## Point defects in crystals that contain oxygen: maximum gap near the Fermi level and maximum atomic spin moment

For 13 point defects in crystals that contain oxygen, the maximum gap near the Fermi level and maximum atomic spin moment were calculated with r2SCAN+D3(BJ)-ATM, using the unnamed code, and are given below. The geometries used here came from an earlier relaxation with r2SCAN.

```
crystal	crystal structure	defect	max. gap near the Fermi level (eV)	max. spin moment of an atom (μB)
ZrO2	I4_1/amd	La-doped, cell of 54 atoms	4.1	0.12
YScTa2O8	P2	12.5% F	3.2	0.13
Th2SiGeO8	I-4m2	B-doped, cell of 48 atoms	4.6	0.17
Sr2HfSnO6	C2/m	Sr vacancy, cell of 29 atoms	4.8	0.19
NaNO3	R-3c	N interstitial, cell of 31 atoms	1.4	0.21
ScGaO3	Cm	Cd-doped, cell of 30 atoms	3.2	0.23
SiGeO4	C2	12.5% Al	4.4	0.23
Ba2SrTi3O9	Pm	Ba vacancy (site 1 of 2), cell of 29 atoms	2.3	0.24
Os3Sn15O14	Cm	Sn vacancy (site 5 of 11), cell of 31 atoms	0.5	0.32
SrBiClO2	Cmcm	25% Se	3.0	0.43
ZnWO4	P2/c	6.25% N	1.4	0.63
ZrHf2TiO8	I-4	Ti vacancy, cell of 47 atoms	2.2	0.75
SrRuP2O8	C2/m	As-doped, cell of 36 atoms	0.9	1.25
```

Crystals with a larger maximum gap near the Fermi level mostly had a smaller maximum atomic spin moment. The tendency did not hold for SrBiClO2 with 25% Se and the N interstitial in NaNO3. SrBiClO2 with 25% Se had a maximum gap near the Fermi level of 3.0 eV and a maximum atomic spin moment of 0.43 μB, while the N interstitial in NaNO3 had 1.4 eV and 0.21 μB, so the larger maximum gap near the Fermi level came with the larger maximum atomic spin moment. No crystal in the table had a maximum gap near the Fermi level above that of the Sr vacancy in Sr2HfSnO6, which was 4.8 eV, or below that of the Sn vacancy in Os3Sn15O14, which was 0.5 eV.